## Comparing density and mean nearest-neighbour distance across crystals that contain tin

Below are 13 crystals that contain tin. Their density and mean nearest-neighbour distance come from calculations with PBEsol in GPAW 26.7.0. We did not calculate the mean atomic mass. It comes directly from the formula of each crystal.

```
crystal               density (g/cm³)  mean nearest-neighbour distance (Å)  mean atomic mass (u)
AuSn2 (fluorite)                 9.71                                 2.89                 144.8
CuAu2Sn3 (P-6m2)                10.67                                 2.70                 135.6
Zr10AlCd6Sn (P-31m)              7.62                                 2.88                  96.2
Cs2GeSnBr4Cl2 (Pmmm)             4.13                                 2.96                  84.8
Ge3Sn2C (Imm2)                   5.91                                 2.23                  77.9
CoNi2Cu3Sn2 (Pm)                 9.67                                 2.57                  75.5
Si4Ge11Sn (Pm)                   4.69                                 2.42                  64.4
Si7GeSn4 (Cm)                    4.18                                 2.44                  62.0
Ge5Sn2S7 (C2/m)                  4.79                                 2.61                  58.9
Ba2NbSnO6 (Fm-3m)                6.56                                 2.20                  58.2
Si5GeSn2 (P1)                    3.96                                 2.41                  56.3
GeSnC2 (Cm)                      6.47                                 2.03                  53.8
Zn4SiGeSn2N8 (P1)                6.14                                 1.90                  44.5
```

The mean nearest-neighbour distance is largest for Cs2GeSnBr4Cl2, at 2.96 Å. It is smallest for Zn4SiGeSn2N8, at 1.90 Å. The mean nearest-neighbour distance and the mean atomic mass tend to rise together. A crystal with a larger mean nearest-neighbour distance usually has a higher mean atomic mass too. Compare Ge5Sn2S7 with Ge3Sn2C. The mean nearest-neighbour distance is larger for Ge5Sn2S7 (2.61 Å) than for Ge3Sn2C (2.23 Å). But the mean atomic mass of Ge5Sn2S7 (58.9 u) is lower than that of Ge3Sn2C (77.9 u). A similar mean nearest-neighbour distance does not mean a similar mean atomic mass. AuSn2 and Zr10AlCd6Sn have 2.89 Å and 2.88 Å for mean nearest-neighbour distance. For mean atomic mass they have 144.8 u and 96.2 u.